Crystals of space group P6_3/mmc that contain carbon and their density of states near the Fermi level and lattice parameter a

Calculations with LAK in VASP 6.6.1 gave the density of states near the Fermi level and lattice parameter a of 13 crystals of space group P6_3/mmc that contain carbon. The table shows the results. The mean atomic mass is not a calculated result. It follows from the formula.

| crystal | mean atomic mass (u) | DOS within 0.2 eV of the Fermi level (states/eV per atom) | a (Å) |
|---|---|---|---|
| Ta2InC | 122.18 | 0.403 | 3.170 |
| Hf2InC | 120.95 | 0.231 | 3.340 |
| Ta2PC | 101.22 | 0.286 | 3.324 |
| TaC | 96.48 | 0.401 | 3.724 |
| Nb2InC | 78.16 | 0.443 | 3.211 |
| Nb2PC | 57.20 | 0.328 | 3.333 |
| V2InC | 57.18 | 0.664 | 3.039 |
| NbC | 52.46 | 0.441 | 3.750 |
| GaC | 40.87 | 0.358 | 3.472 |
| V2PC | 36.22 | 0.411 | 3.090 |
| Cr2AlC | 35.75 | 0.659 | 2.846 |
| VC | 31.48 | 0.664 | 3.483 |
| AlC | 19.50 | 0.516 | 3.476 |

We find no clear link between the density of states near the Fermi level and the lattice parameter a here. Cr2AlC and VC match closely in density of states near the Fermi level (0.659 states/eV per atom, 0.664 states/eV per atom). Yet the lattice parameter a of Cr2AlC is 2.846 Å, while that of VC is 3.483 Å. In this table, the lattice parameter a of NbC is the largest, at 3.750 Å. That of Cr2AlC is the smallest, at 2.846 Å. The series V2InC 3.039 Å, Nb2InC 3.211 Å, Ta2InC 3.170 Å changes one element down a group. Its lattice parameter a follows no single direction.